# A table of maximum shift of a host atom and maximum gap near the Fermi level for point defects in crystals that contain oxygen

This table gathers calculated values of maximum shift of a host atom and maximum gap near the Fermi level for 10 point defects in crystals that contain oxygen. The calculations used PBEsol and were run in VASP.

```
crystal,crystal structure,defect,max. shift of a host atom (Å),max. gap near the Fermi level (eV)
Al2GaInO6,R3,"Al interstitial, cell of 41 atoms",0.940,2.31
MnH2O2,–,"O vacancy, sheet, cell of 34 atoms",1.206,0.44
ZnSiO3,R32,"O vacancy (4-fold site), cell of 39 atoms",0.616,2.77
ZnCdW2O8,P2,"O vacancy (site 1 of 4), cell of 23 atoms",0.857,1.41
MgGeO3,R32,"O vacancy (next to 2 Ge and 2 Mg), cell of 39 atoms",0.190,1.60
MgZnO2,Pm,"Mg vacancy (site 3 of 3), cell of 23 atoms",0.272,1.61
MgAlGaO4,Imma,"Ga vacancy, cell of 27 atoms",0.190,3.54
PtO2,Pnnm,"O vacancy, cell of 23 atoms",0.092,0.31
LiO,P-62m,"Li interstitial, cell of 37 atoms",0.270,0.62
PbGeO3,C2/m,"H interstitial, cell of 31 atoms",0.301,1.11
```

In this set, the maximum gap near the Fermi level spans 0.31 eV (the O vacancy in PtO2) to 3.54 eV (the Ga vacancy in MgAlGaO4). We find no clear connection between the maximum gap near the Fermi level and the maximum shift of a host atom in this set. On average, the maximum gap near the Fermi level is 2.25 eV for the 3 crystals that contain magnesium and 1.28 eV for the others.